In this example, 6 films that contain indium are compared. Their minimum direct gap, ionisation energy and electron affinity were calculated with rVV10, using VASP 6.6.1. Before these calculations, the crystal structures had been relaxed with PBE.

```
crystal          crystal structure    film  minimum direct gap (eV)  ionisation energy (eV)  electron affinity (eV)
In2SeS2(100)                    C2   9.9 Å                    0.858                   6.025                    5.19
Al2GaInN4(100)                 I-4  11.5 Å                    0.532                   4.964                    4.62
In5As3P2(11-20)                R3m   8.6 Å                    0.806                   5.114                    4.31
AlInP2(11-20)                  R3m   8.1 Å                    1.647                   5.645                    4.13
YSc2In2N5(110)                C2/m   9.4 Å                    0.569                   4.218                    3.65
YScInN3(010)                  Imm2   9.5 Å                    1.440                   4.131                    2.86
```

It can be seen that ionisation energy and electron affinity mostly rise together: the crystals with a higher ionisation energy usually have a larger electron affinity. The trend does not hold everywhere. Compared with Al2GaInN4(100), AlInP2(11-20) has a higher ionisation energy (5.645 eV against 4.964 eV), but its electron affinity is smaller (4.13 eV against 4.62 eV). The 3 crystals that contain nitrogen have a mean electron affinity of 3.71 eV. For the others, a mean of 4.54 eV is found.